The elastic constant C12, minimum direct gap and Young's modulus given here for 13 crystals of two elements came from HSE06 calculations run in the unnamed plane-wave code.

| crystal | structure | C12 (GPa) | minimum direct gap (eV) | Young's modulus (GPa) |
|---|---|---|---|---|
| SiO2 | I-42d | -44.70 | 7.596 | 68.8 |
| Y2O3 | P-3m1 | 149.06 | 6.080 | 134.5 |
| GaN | rock salt | 185.94 | 4.223 | 406.8 |
| K2O | antifluorite | 12.76 | 3.585 | 36.9 |
| TiO2 | rutile | 195.16 | 3.440 | 323.3 |
| MgTe | R3m | 29.90 | 3.301 | 35.5 |
| Rb2O | antifluorite | 8.68 | 3.296 | 24.9 |
| La2Se3 | P-3m1 | 52.56 | 2.590 | 42.9 |
| ZnO | wurtzite | 120.85 | 2.508 | 127.0 |
| Mg2C | antifluorite | -0.66 | 2.337 | 205.2 |
| Cu3N | ReO3 type | 54.43 | 1.688 | 111.8 |
| NbO2 | I4_1/a | 108.38 | 1.605 | 263.2 |
| CdTe | R3m | 31.61 | 1.531 | 38.9 |

The elastic constant C12 was highest for TiO2 and lowest for SiO2, with values of 195.16 GPa and -44.70 GPa. In most pairs of crystals, the one with the higher Young's modulus also had the higher elastic constant C12. Not every pair followed it. Mg2C had a higher Young's modulus than La2Se3 (205.2 GPa against 42.9 GPa), but an elastic constant C12 of -0.66 GPa, which was lower than the 52.56 GPa of La2Se3.